### Computed distance to the site's neighbours and change in volume per atom for point defects in crystals that contain copper

The table that follows gathers 14 point defects in crystals that contain copper together with their distance to the site's neighbours and change in volume per atom. The values are not measured but calculated, with PET-OMat-S+D3(BJ) as implemented in UPET.

```json
[
  {"crystal": "CuHClF", "crystal structure": "R3m", "defect": "Zn-doped, −1% biaxial strain in the (0001) plane, cell of 32 atoms", "mean distance to neighbours (Å)": 2.14, "change in volume (%)": -0.5},
  {"crystal": "CdCu2GeSe4", "crystal structure": "I-42m", "defect": "6.25% As", "mean distance to neighbours (Å)": 2.41, "change in volume (%)": -0.3},
  {"crystal": "TaCu3S4", "crystal structure": "P-43m", "defect": "P-doped, cell of 32 atoms", "mean distance to neighbours (Å)": 2.32, "change in volume (%)": -0.1},
  {"crystal": "NiCu2", "crystal structure": "fluorite", "defect": "Co-doped, cell of 24 atoms", "mean distance to neighbours (Å)": 2.33, "change in volume (%)": 0.2},
  {"crystal": "CsCuO", "crystal structure": "Cmcm", "defect": "Co-doped, cell of 36 atoms", "mean distance to neighbours (Å)": 1.81, "change in volume (%)": 0.4},
  {"crystal": "Cu2O", "crystal structure": "Pn-3m", "defect": "12.5% Ge", "mean distance to neighbours (Å)": 2.06, "change in volume (%)": 0.5},
  {"crystal": "InCuTe2", "crystal structure": "I-42d", "defect": "25% Bi", "mean distance to neighbours (Å)": 2.77, "change in volume (%)": 0.9},
  {"crystal": "AlGaCu2O4", "crystal structure": "P-3m1", "defect": "12.5% Mg", "mean distance to neighbours (Å)": 1.91, "change in volume (%)": 1.0},
  {"crystal": "InCuTeS", "crystal structure": "I2_12_12_1", "defect": "25% Sn", "mean distance to neighbours (Å)": 2.77, "change in volume (%)": 1.2},
  {"crystal": "LaCuO2", "crystal structure": "R-3m", "defect": "12.5% Cd", "mean distance to neighbours (Å)": 1.99, "change in volume (%)": 1.2},
  {"crystal": "Cu3AgI4", "crystal structure": "P-43m", "defect": "Cd-doped, cell of 32 atoms", "mean distance to neighbours (Å)": 2.83, "change in volume (%)": 1.3},
  {"crystal": "GaCuSe2", "crystal structure": "I-42d", "defect": "25% Hf", "mean distance to neighbours (Å)": 2.54, "change in volume (%)": 3.3},
  {"crystal": "CuCl2", "crystal structure": "C2/m", "defect": "25% Au", "mean distance to neighbours (Å)": 2.36, "change in volume (%)": 5.3},
  {"crystal": "CuScO2", "crystal structure": "P6_3/mmc", "defect": "25% P", "mean distance to neighbours (Å)": 2.13, "change in volume (%)": 9.8}
]
```

The largest distance to the site's neighbours in the table belongs to Cd-doped Cu3AgI4 and the smallest to Co-doped CsCuO. I have looked for a pattern linking distance to the site's neighbours and change in volume per atom in these data and found none that is clear. The mean distance to the site's neighbours is 1.98 Å for the 5 crystals that contain oxygen and 2.50 Å for all the others.